## The formation energy, density and density of states near the Fermi level of crystals of space group P6_3/mmc

None of the values in this table are measured. The formation energy, density and density of states near the Fermi level of these 9 crystals of space group P6_3/mmc come from r2SCAN calculations carried out in the unnamed plane-wave code.

| crystal | formation energy (eV/atom) | density (g/cm³) | DOS within 0.2 eV of the Fermi level (states/eV per atom) |
|---|---|---|---|
| IrB2 | -0.0616 | 12.5 | 0.4 |
| TaMoN2 | -0.8956 | 12.2 | 0.2 |
| ZrInNi2 | -0.4281 | 8.4 | 0.6 |
| ZrAs | -1.3452 | 6.7 | 0.3 |
| Ti3Sb | -0.3954 | 6.3 | 1.3 |
| Ga2CS | 0.2328 | 5.8 | 0.1 |
| Ti2Ga | -0.4629 | 5.7 | 1.1 |
| Ti2AlN | -1.2980 | 4.3 | 0.5 |
| Mg3Sn | -0.1126 | 3.6 | 0.4 |

In this table there is no clear relation between formation energy and density of states near the Fermi level. If we sort the table by formation energy, Ga2CS comes out on top with 0.2328 eV/atom and ZrAs at the bottom with -1.3452 eV/atom.